Table of net spin moment per atom and formation energy for crystals of space group P-6

This table gives the net spin moment per atom and formation energy of 11 crystals of space group P-6. The values come from PBEsol calculations run in GPAW 26.7.0. The column with the mean atomic mass comes from the formula alone.

```
crystal      mean atomic mass (u)  net moment per atom (μB)  formation energy (eV/atom)
Ba2FeTe3                    118.9                      0.68                      -0.644
Fe3Rh3SiGe2                  72.2                      0.93                      -0.298
Hf3Fe3GePb2                 132.2                      0.51                      -0.131
Ti2Co12P7                    48.6                      0.23                      -0.809
Nb3Co3Si2Ge                  64.9                      0.12                      -0.630
LaCeCl6                      61.5                      0.12                      -2.396
Lu3Mn3Ga2Si                  95.3                      0.82                      -0.348
Fe6SiGeSn                    61.6                      1.38                      -0.110
Ti3V3Si2Ge                   47.2                      0.16                      -0.621
TaCrN2                       65.2                      0.28                      -0.823
Ta2Co12P7                    61.2                      0.12                      -0.716
```

Crystals with a larger net spin moment per atom mostly have a higher formation energy as well. This is a tendency, and exceptions occur. TaCrN2 and Nb3Co3Si2Ge form an exception. The net spin moment per atom of TaCrN2 is 0.28 μB, against 0.12 μB for Nb3Co3Si2Ge. The formation energy of TaCrN2 is -0.823 eV/atom, which is lower than the -0.630 eV/atom of Nb3Co3Si2Ge.